## Crystals that contain zirconium: density, mean nearest-neighbour distance and formation energy

Below are 8 crystals that contain zirconium. For each one, the table shows the density, mean nearest-neighbour distance and formation energy that come out of our PBE+D3(BJ) calculations in VASP.

```
crystal             density (g/cm³)  mean nearest-neighbour distance (Å)  formation energy (eV/atom)
ZrSnP2I2 (Pm)                  5.29                               2.6993                       −0.49
ZrHf3TeSe7 (Cm)                7.27                               2.6752                       −1.27
ZrHf3Te4Se2S2 (Cm)             7.19                               2.6681                       −1.16
Zr3SnSe6S2 (Pm)                5.32                               2.6212                       −1.13
Zr2Se3S (Cm)                   5.26                               2.6178                       −1.42
ZrCl3 (P6_3/mcm)               3.15                               2.5440                       −1.86
Zr2HfTaS8 (P2/m)               5.33                               2.5169                       −1.51
Mg2ZrGeO6 (Pmm2)               3.98                               1.9046                       −2.39
```

Of all these crystals, Mg2ZrGeO6 shows the lowest formation energy at −2.39 eV/atom, while ZrSnP2I2 reaches −0.49 eV/atom, the highest formation energy here. The table shows a clear tendency. Crystals whose formation energy is higher mostly have a mean nearest-neighbour distance that is larger too. Not every pair follows it. Zr3SnSe6S2 has a formation energy of −1.13 eV/atom and ZrHf3TeSe7 one of −1.27 eV/atom, but the mean nearest-neighbour distance of Zr3SnSe6S2 is 2.6212 Å, which is smaller than the 2.6752 Å of ZrHf3TeSe7.